# Computed work function, surface energy and net spin moment per atom for films with (11-20) faces

The table below gives the work function, surface energy and net spin moment per atom of 7 films with (11-20) faces. All values were obtained from PBEsol calculations carried out in Quantum ESPRESSO 7.5.

```
crystal,crystal structure,film,work function (eV),surface energy (J/m²),net moment per atom (μB)
AlCoRh(11-20),P3m1,5.4 Å,4.5,2.211,0.64
CoAg(11-20),WC type,9.3 Å,4.3,1.170,0.91
NbVN2(11-20),P-6m2,7.1 Å,4.0,3.138,0.18
HfTiN2(11-20),P-6m2,8.9 Å,4.0,2.242,0.10
CrAgS2(11-20),R3m,5.2 Å,5.0,0.779,0.75
CrCuSe2(11-20),R3m,3.7 Å,4.8,0.470,0.75
MnTe(11-20),wurtzite,8.9 Å,4.6,0.346,2.49
```

The surface energy broadly decreases as the net spin moment per atom increases across the table. The comparison of CoAg(11-20) with CrCuSe2(11-20) runs counter to this trend. Although CoAg(11-20) has the larger net spin moment per atom of the two (0.91 μB against 0.75 μB), its surface energy is higher (1.170 J/m² against 0.470 J/m²). NbVN2(11-20) shows the highest surface energy (3.138 J/m²) and MnTe(11-20) the lowest (0.346 J/m²).